### Crystals of two elements: effective hole mass and minimum direct gap

The table below lists the effective hole mass and minimum direct gap of 6 crystals of two elements, calculated with LDA in GPAW 26.7.0 with local orbitals. All calculations started from structures that had been relaxed with r2SCAN+D3(BJ). We did not compute the mean atomic mass. It was obtained from the chemical formula.

```
crystal  structure  mean atomic mass (u)  hole mass (mₑ)  minimum direct gap (eV)
H2O         P4_2nm                     6            2.22                      5.5
AuBr      P4_2/ncm                   138            0.93                      1.4
As2Se3        Pnma                    77            0.73                      0.7
TeCl2       rutile                    66            1.15                      0.6
TeI2        rutile                   127            0.58                      0.6
TeBr2       rutile                    96            0.67                      0.5
```

As a tendency, a larger effective hole mass went with a larger minimum direct gap in this table. The trend did not hold for TeCl2 and As2Se3: TeCl2 had the larger effective hole mass (1.15 mₑ, against 0.73 mₑ for As2Se3), but its minimum direct gap, 0.6 eV, was smaller than that of As2Se3, 0.7 eV.